The formation energy and density of crystals that contain manganese

The table below holds the formation energy and density of 15 crystals that contain manganese, obtained from PBEsol calculations performed in Quantum ESPRESSO. The mean atomic mass is not a calculated result but follows from the chemical formula.

| crystal | structure | mean atomic mass (u) | formation energy (eV/atom) | density (g/cm³) |
|---|---|---|---|---|
| MnFeNi9Pt | Amm2 | 69.51 | -0.0662 | 10.4 |
| MnFeNi9Pt | P3m1 | 69.51 | -0.0695 | 10.4 |
| MnFeCoNi | P3m1 | 57.10 | 0.0152 | 9.3 |
| Mn2Ni | P4/nmm | 56.19 | -0.0021 | 9.0 |
| Mn2GaRh | P4/mmm | 70.63 | -0.0731 | 8.7 |
| Mn2InB2 | Cmmm | 49.26 | -0.2364 | 8.0 |
| Ti2MnCoSb2 | R3m | 75.52 | -0.4085 | 7.3 |
| MnSe2 | Pa-3 | 70.96 | -0.3633 | 7.3 |
| MnIn2O4 | spinel | 49.80 | -1.5661 | 6.4 |
| MnSi | P2_13 | 41.51 | -0.5675 | 6.2 |
| MnAlGe | P4/nmm | 51.52 | -0.2318 | 5.9 |
| MgMnTe2 | P-3m1 | 83.61 | -0.3876 | 5.6 |
| MnCdSe2 | Cm | 81.32 | -0.4176 | 5.2 |
| SrCaMn2O5 | Pmmm | 35.29 | -2.3092 | 5.0 |
| BaMn4O8 | R-3m | 37.31 | -2.0025 | 4.7 |

Crystals with a higher formation energy tend to have a higher density as well. The trend does not hold for MnAlGe and Ti2MnCoSb2. Although the formation energy of MnAlGe is higher (-0.2318 eV/atom versus -0.4085 eV/atom), its density, 5.9 g/cm³, is lower than that of Ti2MnCoSb2, 7.3 g/cm³.

Likewise, MgMnTe2 combines a higher formation energy than MnIn2O4 (-0.3876 eV/atom vs. -1.5661 eV/atom) with a lower density (5.6 g/cm³ vs. 6.4 g/cm³). The formation energy spans from -2.3092 eV/atom for SrCaMn2O5 to 0.0152 eV/atom for MnFeCoNi.